I used VASP with LDA to calculate the volume per atom, density of states near the Fermi level and density of 15 crystals that contain ruthenium, and the table lists the results.

```
crystal      structure  volume per atom (Å³)  DOS within 0.2 eV of the Fermi level (states/eV per atom)  density (g/cm³)
Co5Ru3            Pmm2                 11.04                                                      1.491            11.24
GaRu3           I4/mmm                 13.25                                                      1.136            11.68
Ir2Ru             Amm2                 13.72                                                      0.990            19.59
Fe3RuSn4            R3                 15.53                                                      0.936             9.94
IrRu5            P-6m2                 13.27                                                      0.787            14.55
NbPtIrRu          P4mm                 14.81                                                      0.733            16.30
TaRuO4            Cmmm                 10.86                                                      0.635             8.82
Zr2Ru3MoSi3       Amm2                 14.75                                                      0.563             8.33
AuRuC2O6           R-3                 10.33                                                      0.527             6.72
La2ScRuO6        Fm-3m                 12.17                                                      0.435             7.09
PdPtRuSi3         P4mm                 13.32                                                      0.396            10.12
NiRu2Si6          Immm                 13.81                                                      0.357             5.74
Sr2TiRuO6       P4/mmm                 11.50                                                      0.346             6.07
La2TiRuO6       P4/mmm                 11.74                                                      0.269             7.39
Al3Ru2          I4/mmm                 13.25                                                      0.269             7.10
```

A higher density usually goes together with a higher density of states near the Fermi level in this table. Compared with Co5Ru3, NbPtIrRu has a higher density, 16.30 g/cm³ against 11.24 g/cm³. Its density of states near the Fermi level, however, is lower: 0.733 states/eV per atom for NbPtIrRu and 1.491 states/eV per atom for Co5Ru3. Crystals that contain iridium, of which there are 3, average 16.81 g/cm³ in density, while the others average 8.35 g/cm³.